Calculated band gaps for crystals that contain tin

Calculated band gaps for 10 crystals that contain tin (HSEsol, VASP 6.6.1). The crystal structures used here come from relaxations done with HSE06. The mean atomic mass needs no calculation beyond the formula.

| crystal | structure | mean atomic mass (u) | band gap (eV) |
|---|---|---|---|
| ZnBeGeSnP4 | Aem2 | 49 | 1.135 |
| Na2HgSnTe2S2 | Fmm2 | 86 | 0.612 |
| ZnBeGeSnP4 | I-4 | 49 | 1.650 |
| MgSnPbSe3 | P3m1 | 98 | 0.478 |
| ZnBeGeSnP4 | Ama2 | 49 | 0.646 |
| ZnCdCu4Sn2S8 | C2 | 58 | 1.282 |
| SnO2 | rutile | 50 | 2.827 |
| GeSn4Te5 | I4 | 119 | 0.685 |
| CoSnO3 | R-3 | 45 | 2.538 |
| GeSnO3 | cubic perovskite | 48 | 2.959 |

The largest band gap in the table is that of GeSnO3 (2.959 eV), the smallest that of MgSnPbSe3 (0.478 eV). Where the mean atomic mass is higher, the band gap tends to be smaller. The trend fails for ZnCdCu4Sn2S8 and ZnBeGeSnP4 (Ama2). Although the mean atomic mass of ZnCdCu4Sn2S8 is higher (58 u, against 49 u), its band gap is larger, at 1.282 eV against 0.646 eV. The 3 crystals that contain oxygen have a mean band gap of 2.775 eV, the others one of 0.927 eV.